### Ionisation energy, electron affinity and band gap calculated for films that contain oxygen

Calculations with HSE06@PBE, run in GPAW, gave the ionisation energy, electron affinity and band gap of 6 films that contain oxygen, which are listed in the table. Before these calculations, the structures were relaxed with LDA.

| crystal | crystal structure | film | ionisation energy (eV) | electron affinity (eV) | band gap (eV) |
|---|---|---|---|---|---|
| Li2HfO3(100) | C2/m | 18.7 Å | 7.2 | 1.153 | 6.0 |
| CaZrO3(11-20) | P3m1 | 3.5 Å | 6.7 | 1.481 | 5.2 |
| LiNbO3(11-20) | R3c | 7.6 Å | 8.3 | 3.635 | 4.6 |
| MgO(110) | zinc blende | 8.0 Å | 6.8 | 2.300 | 4.5 |
| AlGaO3(001) | C2/m | 5.5 Å | 8.3 | 4.455 | 3.9 |
| TaNO(001) | P2_1/c | 7.6 Å | 7.6 | 4.483 | 3.1 |

Crystals with a larger electron affinity mostly had a smaller band gap. The tendency did not hold for LiNbO3(11-20) and MgO(110). Although the electron affinity of LiNbO3(11-20) was larger (3.635 eV, compared with 2.300 eV), its band gap came out larger (4.6 eV, compared with 4.5 eV). Of the crystals in the table, Li2HfO3(100) had the largest band gap, at 6.0 eV, and TaNO(001) the smallest band gap, at 3.1 eV.